## Computed mean nearest-neighbour distance and density for a set of crystals of four elements

Calculated values (PBE, the unnamed code) of the mean nearest-neighbour distance and density are tabulated for 19 crystals of four elements.

| crystal | mean nearest-neighbour distance (Å) | density (g/cm³) |
|---|---|---|
| Ba3LiRu2O9 (P6_3/mmc) | 2.135 | 6.0 |
| Li2Pd3SeO8 (R-3m) | 1.924 | 5.4 |
| In4SbAs2P (Pm) | 2.662 | 5.2 |
| NiPt3Si2Ge2 (Pm) | 2.411 | 11.4 |
| Cd2Sn2AsP3 (Fmm2) | 2.582 | 4.9 |
| LaScTa2O8 (Cm) | 1.991 | 6.7 |
| ZrHf2C2N (Imm2) | 2.310 | 10.8 |
| Cs2LiMoF6 (Fm-3m) | 2.316 | 4.7 |
| AlGa3Sb3As (Amm2) | 2.601 | 4.9 |
| AlIn2Sb2As (P3m1) | 2.719 | 5.0 |
| KSn2BiO6 (C2/m) | 2.106 | 5.2 |
| SiGe3Sn2N8 (Pm) | 1.851 | 5.2 |
| InBSbN (P3m1) | 1.907 | 6.1 |
| La4MgIn3Ag8 (Pm-3m) | 3.125 | 7.8 |
| Ca2ZrNbO6 (I4/m) | 2.127 | 4.6 |
| RbK2Mn2F7 (I4/mmm) | 2.280 | 3.4 |
| LaTa2CuO7 (I-4m2) | 2.034 | 7.5 |
| Mg2ZnCdS4 (Cm) | 2.423 | 3.2 |
| ZnFeC2O6 (R-3) | 1.466 | 4.1 |

Sorting by the density gives no clear ordering of the mean nearest-neighbour distance. Mean nearest-neighbour distance: maximum for La4MgIn3Ag8 (3.125 Å), minimum for ZnFeC2O6 (1.466 Å).